Calculations with PBEsol+DMFT in w2dynamics 1.1.5 on the bands of Quantum ESPRESSO 7.5 gave the maximum instantaneous d-shell moment and maximum lasting d-shell moment of 7 crystals of three elements, which are listed in the table. The structures used here had first been relaxed with r2SCAN. The calculations assume a paramagnet at 600 K. The mean atomic mass was worked out from the formula and was not part of the computed results.

```
crystal,structure,max. instantaneous moment of a d shell (μB),max. lasting moment of a d shell (μB),mean atomic mass (u)
ScPdAs,half-Heusler,0.776,0.0,75.4
Ti3AlN4,Pm-3m,1.426,0.1,28.3
ZrNb3N4,I4/mmm,1.601,0.1,53.2
Ta5NbC3,P31m,1.679,0.0,114.9
IrRu3O8,Immm,1.797,1.0,52.0
VGaS2,R-3m,1.885,0.4,46.2
MgCr4Ga,P4/nmm,2.470,1.2,50.3
```

Where the maximum lasting d-shell moment was larger, the maximum instantaneous d-shell moment was mostly larger too. Not every pair followed it. Ti3AlN4 had a larger maximum lasting d-shell moment than Ta5NbC3 (0.1 μB against 0.0 μB), but a maximum instantaneous d-shell moment of 1.426 μB, which was smaller than the 1.679 μB of Ta5NbC3.